### Distance to the site's neighbours and maximum gap near the Fermi level of point defects in crystals that contain tellurium

For 10 point defects in crystals that contain tellurium, the table gives the distance to the site's neighbours and maximum gap near the Fermi level as calculated with PBE. The calculations were run in SIESTA 5.4.2.

```
crystal	crystal structure	defect	mean distance to neighbours (Å)	max. gap near the Fermi level (eV)
Cd5TeSe2S2	I-4m2	10% Ga	2.70	0.4
Na2Ag2TeSe	P4mm	Br-doped, cell of 24 atoms	3.24	0.3
Li2Te	antifluorite	6.25% As	2.66	2.7
SnSb2Te4	–	6.25% P, sheet	2.97	0.6
Na2Te	Pnma	As-doped, cell of 24 atoms	3.18	1.2
SnPbTe2	R-3m	14.3% Sb	3.16	0.3
K2Te	Immm	Sb-doped, +1% biaxial strain in the (110) plane, cell of 24 atoms	3.62	1.3
Zn5TeSe4	I-4m2	10% Sb	2.96	0.6
ZnTe	zinc blende	Cl-doped, cell of 32 atoms	2.68	1.1
HgTe	P3_121	Se-doped, cell of 24 atoms	2.85	0.3
```

The distance to the site's neighbours ranges from 2.66 Å for Li2Te with 6.25% As to 3.62 Å for Sb-doped K2Te. The distance to the site's neighbours does not follow the maximum gap near the Fermi level in any obvious pattern here.